# Calculated mean nearest-neighbour distance, density, lattice parameter c and band gap for crystals of space group Pmn2_1 that contain oxygen

Calculations with rev-vdW-DF2 in VASP 6.6.1 gave the mean nearest-neighbour distance, density, lattice parameter c and band gap for 9 crystals of space group Pmn2_1 that contain oxygen, which are tabulated below.

| crystal | mean nearest-neighbour distance (Å) | density (g/cm³) | c (Å) | band gap (eV) |
|---|---|---|---|---|
| PbO | 2.250 | 9.7 | 3.57 | 1.711 |
| SnPbO2 | 2.200 | 7.8 | 3.64 | 1.449 |
| SnO | 2.149 | 5.9 | 3.86 | 1.435 |
| GeO | 1.942 | 4.6 | 4.68 | 1.218 |
| MoTeO6 | 1.844 | 5.4 | 3.81 | 0.000 |
| CrTeO6 | 1.788 | 5.0 | 3.82 | 0.000 |
| WMoO6 | 1.788 | 6.1 | 3.84 | 1.230 |
| MoSeO6 | 1.729 | 3.9 | 4.00 | 0.000 |
| MoSO6 | 1.638 | 3.4 | 4.17 | 0.000 |

The mean nearest-neighbour distance ranged from 1.638 Å for MoSO6 to 2.250 Å for PbO. Across the table, the band gap and the mean nearest-neighbour distance mostly increased together. The comparison of WMoO6 with MoTeO6 ran counter to this: a band gap of 1.230 eV against 0.000 eV came with a mean nearest-neighbour distance of 1.788 Å against 1.844 Å, so the mean nearest-neighbour distance of WMoO6 was smaller. Replacing one element by the next heavier member of its group increased the mean nearest-neighbour distance at each step: MoSO6 1.638 Å, MoSeO6 1.729 Å, MoTeO6 1.844 Å.